We report here the volume per atom and lattice parameter b of 13 crystals of space group P2_1/c. Each value comes from a WC calculation run in SIESTA.

```
crystal,volume per atom (Å³),b (Å)
HfSe2,22.568,6.6841
FeAsS,14.171,5.6260
CdCoSb4,23.425,6.5293
HfTiO4,11.351,4.7220
Ni2SiGe,12.628,5.6964
Co2SiGe,12.192,5.9469
HfO2,11.377,5.1716
Pt2SiGe,15.816,6.0488
Sr2ZnWO6,12.487,5.6026
ZrO2,11.703,5.2286
NaCO2,11.882,5.2675
CdNiSb4,23.737,6.5464
Na2ZnS2,21.083,7.0712
```

The largest volume per atom in the table belongs to CdNiSb4, at 23.737 Å³, and the smallest to HfTiO4, at 11.351 Å³. When the crystals are compared pairwise, the one with the larger lattice parameter b mostly has the larger volume per atom too. Against this trend, Co2SiGe has a larger lattice parameter b than FeAsS (5.9469 Å versus 5.6260 Å), and still the volume per atom of Co2SiGe is smaller: 12.192 Å³ against 14.171 Å³. The same kind of deviation is seen between Na2ZnS2 and CdCoSb4. The lattice parameter b of Na2ZnS2 is larger than that of CdCoSb4 (7.0712 Å and 6.5293 Å), and yet the volume per atom of Na2ZnS2 is smaller, at 21.083 Å³ against 23.425 Å³. If the table is split into the 5 crystals that contain oxygen and the remainder, the mean volume per atom is 11.760 Å³ in the first group and 18.203 Å³ in the second.